# Computed surface energy, work function, mean nearest-neighbour distance and density of states near the Fermi level of films that contain tungsten

We calculated the surface energy, work function, mean nearest-neighbour distance and density of states near the Fermi level of 9 films that contain tungsten with r2SCAN in the unnamed plane-wave code, and the table collects the results.

```
crystal        crystal structure    film  surface energy (J/m²)  work function (eV)  mean nearest-neighbour distance (Å)  DOS within 0.2 eV of the Fermi level (states/eV per atom)
ScWO4(010)                  Cmmm   6.9 Å                  0.752               4.462                                 1.97                                                        0.6
WGe2(101)                 I4/mmm  15.3 Å                  1.508               4.937                                 2.65                                                        0.4
WO2(110)                P4_2/mnm   7.0 Å                  1.678               5.470                                 1.94                                                        0.4
WMoSi3Ge(010)               Amm2   9.1 Å                  2.199               4.253                                 2.53                                                        0.4
TiW(001)                  P2_1/m  15.4 Å                  2.500               3.414                                 2.65                                                        1.3
Nb2W(001)                 I4/mmm  14.6 Å                  2.603               3.883                                 2.76                                                        1.0
TaW(010)                    Cmmm  11.6 Å                  2.918               4.884                                 2.74                                                        0.8
WMo(010)                    Cmmm  18.0 Å                  3.289               4.655                                 2.70                                                        0.6
TaW6(010)                   Fmmm   6.7 Å                  3.502               4.922                                 2.70                                                        0.8
```

The surface energy and the mean nearest-neighbour distance tend to rise together: a higher surface energy usually means a larger mean nearest-neighbour distance. TaW6(010) and Nb2W(001) go against this tendency: TaW6(010) has the higher surface energy (3.502 J/m² against 2.603 J/m²), yet its mean nearest-neighbour distance, 2.70 Å, is smaller than that of Nb2W(001), 2.76 Å. The highest surface energy belongs to TaW6(010), at 3.502 J/m². The lowest belongs to ScWO4(010), at 0.752 J/m².